## Table of linear thermal expansion coefficient at 300 K and mean nearest-neighbour distance for elemental crystals

Please find below the linear thermal expansion coefficient at 300 K and mean nearest-neighbour distance of 8 elemental crystals, which I calculated with LDA in Quantum ESPRESSO 7.5.

| crystal | linear thermal expansion at 300 K (×10⁻⁶/K) | mean nearest-neighbour distance (Å) |
|---|---|---|
| Au (fcc) | 13 | 2.859 |
| Pd (fcc) | 10 | 2.719 |
| V (bcc) | 8 | 2.535 |
| Ir (fcc) | 6 | 2.696 |
| Ge (P4_2/mnm) | 6 | 2.432 |
| Mo (bcc) | 5 | 2.693 |
| Si (diamond) | 2 | 2.339 |
| C (diamond) | 1 | 1.529 |

Crystals with a larger mean nearest-neighbour distance tend, on the whole, to have a larger linear thermal expansion coefficient at 300 K as well. An exception can be seen in Ir, whose mean nearest-neighbour distance (2.696 Å) is larger than that of V (2.535 Å), while its linear thermal expansion coefficient at 300 K (6 ×10⁻⁶/K) is smaller than that of V (8 ×10⁻⁶/K). For Pd and Mo, the mean nearest-neighbour distance hardly differs (2.719 Å against 2.693 Å), while the linear thermal expansion coefficient at 300 K differs clearly (10 ×10⁻⁶/K against 5 ×10⁻⁶/K).